I calculated the maximum atomic spin moment, work function and mean nearest-neighbour distance of 9 films with (001) faces with PBEsol, using Quantum ESPRESSO, and put the results in the table below.

| crystal | crystal structure | film | max. spin moment of an atom (μB) | work function (eV) | mean nearest-neighbour distance (Å) |
|---|---|---|---|---|---|
| NiAu(001) | C2/m | 8.6 Å | 0.56 | 5.3 | 2.517 |
| VO2(001) | P4_2/mnm | 4.2 Å | 0.59 | 4.8 | 1.799 |
| Ni(001) | fcc | 6.9 Å | 0.76 | 5.0 | 2.406 |
| CoCu2(001) | – | 11 Å, Cu at the surface | 1.67 | 4.8 | 2.449 |
| Co(001) | – | 10 Å, Co at the surface | 1.88 | 4.8 | 2.418 |
| FeCo2(001) | I4/mmm | 15.9 Å | 2.55 | 4.7 | 2.441 |
| MnGe(001) | P2_13 | 4.7 Å | 2.70 | 4.4 | 2.377 |
| CrF2(001) | P2_1/c | 7.1 Å | 3.06 | 4.5 | 1.965 |
| Cd3Fe2O5(001) | – | 12 Å, Fe at the surface | 3.35 | 4.0 | 2.176 |

The work function and the maximum atomic spin moment run against each other fairly well: a larger work function mostly means a smaller maximum atomic spin moment, with some exceptions. One case that doesn't fit is Ni(001) compared with VO2(001). The work function of Ni(001) is 5.0 eV and that of VO2(001) is 4.8 eV, but the maximum atomic spin moment of Ni(001) (0.76 μB) is larger than the 0.59 μB of VO2(001). The work function ranges from 4.0 eV for Cd3Fe2O5(001) up to 5.3 eV for NiAu(001).